For 8 crystals that contain bromine, we calculate the formation energy and minimum optical phonon frequency with PET-MAD-S 1.6, running the calculations in UPET, and collect the results in the table below. The formula alone fixes the mean atomic mass, so this column is not a computed result.

```
crystal	structure	mean atomic mass (u)	formation energy (eV/atom)	min. optical phonon at Γ (cm⁻¹)
AlCuBrN	I2_12_12_1	46.1	-0.6623	79.29
Mg4PTe2Br	Pmm2	57.9	-1.0218	38.60
LiAg3Br4	C2/m	81.3	-0.8660	34.43
CsSnI2Br	Pmmm	117.1	-1.2596	20.38
In4Br3Cl	Cmmm	91.8	-0.8406	-35.58
Rb2CdPbBr6	P4/mmm	97.0	-1.5225	-38.89
BaSrLi2Br6	P4/mmm	71.8	-2.1588	-56.02
Cs2GeSnBr6	P4/mmm	93.7	-1.4064	-116.08
```

AlCuBrN has the highest minimum optical phonon frequency in the table, 79.29 cm⁻¹, while Cs2GeSnBr6 has the lowest, -116.08 cm⁻¹. Crystals with a higher formation energy mostly have a higher minimum optical phonon frequency as well. Compare In4Br3Cl with Mg4PTe2Br. The formation energy is higher for In4Br3Cl, -0.8406 eV/atom against -1.0218 eV/atom, and still the minimum optical phonon frequency of In4Br3Cl is lower: -35.58 cm⁻¹ against 38.60 cm⁻¹.

Negative numbers in the phonon column do not describe real vibrations. They represent imaginary frequencies, which reveal that the structure is unstable in this form.